# Computed outward shift of the neighbours and maximum shift of a host atom for point defects in crystals that contain phosphorus

The outward shift of the neighbours and maximum shift of a host atom of 12 point defects in crystals that contain phosphorus were computed with PET-OMat-S. UPET was used for all runs, and the table shows the results.

\begin{tabular}{lrrrr}
\hline
crystal & crystal structure & defect & mean outward shift of neighbours (Å) & max. shift of a host atom (Å) \\
\hline
Al3GaAs2P2 & Pmm2 & As vacancy (next to 4 Al), cell of 31 atoms & -0.150 & 0.33 \\
RuP2 & Pnnm & Ru vacancy, cell of 23 atoms & -0.101 & 0.23 \\
NiMoP2 & P6\_3/mmc & Ni-on-Mo antisite, cell of 32 atoms & -0.050 & 0.05 \\
CuP2 & P2\_1/c & Cu vacancy, cell of 23 atoms & -0.025 & 0.21 \\
KZnP & P6\_3/mmc & Zn vacancy, −1\% biaxial strain in the (0001) plane, cell of 23 atoms & 0.005 & 0.12 \\
In4SbAsP2 & Amm2 & In-on-Sb antisite, cell of 32 atoms & 0.006 & 0.43 \\
TaNb2P3 & P-6m2 & P vacancy (next to 6 Nb), cell of 23 atoms & 0.020 & 0.05 \\
SrCo2P2 & I4/mmm & P-on-Co antisite, cell of 25 atoms & 0.071 & 0.38 \\
LaFe4P12 & Im-3 & P vacancy, cell of 33 atoms & 0.115 & 0.28 \\
Ga3As2P & Imm2 & As-on-Ga antisite (next to 2 As and 2 P), cell of 30 atoms & 0.134 & 0.19 \\
AlIn2Sb2P & P3m1 & In-on-Al antisite, cell of 24 atoms & 0.144 & 0.18 \\
In3SbP2 & C222 & In-on-P antisite (site 3 of 3), cell of 24 atoms & 0.196 & 0.28 \\
\hline
\end{tabular}

Of the crystals in the table, 3 contain arsenic. They average 0.32 Å in maximum shift of a host atom. The remaining crystals average 0.20 Å. No clear link between the outward shift of the neighbours and the maximum shift of a host atom appears in these results.